The table below lists 7 films with (001) faces with their work function, surface energy, density of states near the Fermi level and mean nearest-neighbour distance. All of these values come from PW91 calculations run in SIESTA.

| crystal | crystal structure | film | work function (eV) | surface energy (J/m²) | DOS within 0.2 eV of the Fermi level (states/eV per atom) | mean nearest-neighbour distance (Å) |
|---|---|---|---|---|---|---|
| WMo2(001) | Fmmm | 20.0 Å | 4.149 | 2.92 | 0.74 | 2.71 |
| Cu(001) | fcc | 8.9 Å | 4.326 | 1.76 | 0.27 | 2.53 |
| OsO2(001) | rutile | 9.6 Å | 3.923 | 2.05 | 0.40 | 1.92 |
| PtSi(001) | Pnma | 9.0 Å | 4.738 | 1.54 | 0.41 | 2.43 |
| Cr3S4(001) | C2/m | 10.8 Å | 5.062 | 1.42 | 0.40 | 2.29 |
| TiW4(001) | C2/m | 8.2 Å | 3.562 | 3.85 | 0.97 | 2.61 |
| ZrNi(001) | Cmcm | 8.1 Å | 3.377 | 2.09 | 0.93 | 2.57 |

The density of states near the Fermi level spans from 0.27 states/eV per atom for Cu(001) up to 0.97 states/eV per atom for TiW4(001). If you sort by surface energy, the density of states near the Fermi level tends to climb along with it. It is a tendency, not a strict rule. One pair that breaks the pattern is Cu(001) and Cr3S4(001). The surface energy of Cu(001) is 1.76 J/m² and that of Cr3S4(001) is 1.42 J/m², yet the density of states near the Fermi level of Cu(001), 0.27 states/eV per atom, is lower than the 0.40 states/eV per atom of Cr3S4(001). Take OsO2(001) and ZrNi(001), with surface energy values of 2.05 J/m² and 2.09 J/m². Those are nearly the same, but the density of states near the Fermi level comes out as 0.40 states/eV per atom for OsO2(001) and 0.93 states/eV per atom for ZrNi(001).